**Substitution energy and gap between filled and empty levels computed for chromium-doped crystals**

Calculations with PBEsol in the unnamed plane-wave code gave the substitution energy and gap between filled and empty levels of the 9 chromium-doped crystals listed here.

```
crystal   crystal structure                             defect  substitution energy (eV)  gap between filled and empty levels (eV)
CdS             zinc blende         Cr-doped, cell of 32 atoms                      1.39                                      0.00
Si                  diamond         Cr-doped, cell of 54 atoms                      2.74                                      0.20
ZnS                wurtzite         Cr-doped, cell of 36 atoms                      1.78                                      0.00
ZrSiO4             I4_1/amd         Cr-doped, cell of 48 atoms                      3.79                                      1.03
MgMn4O6                 P-1         Cr-doped, cell of 33 atoms                     -0.25                                      0.39
WMoTe4                    –  Cr-doped, sheet, cell of 36 atoms                      0.08                                      0.93
InGaZnO4                R3m         Cr-doped, cell of 28 atoms                     -0.36                                      0.34
MnGa2Se4                I-4         Cr-doped, cell of 35 atoms                      0.87                                      0.05
TiNiO3                  R-3         Cr-doped, cell of 40 atoms                     -2.28                                      0.00
```

Between the substitution energy and the gap between filled and empty levels, the table revealed no consistent tendency. Of the crystals listed, Cr-doped ZrSiO4 had the highest substitution energy, 3.79 eV, and Cr-doped TiNiO3 had the lowest substitution energy, -2.28 eV. Only neutral defects were considered, and the energies assumed exchange of atoms with the pure elements.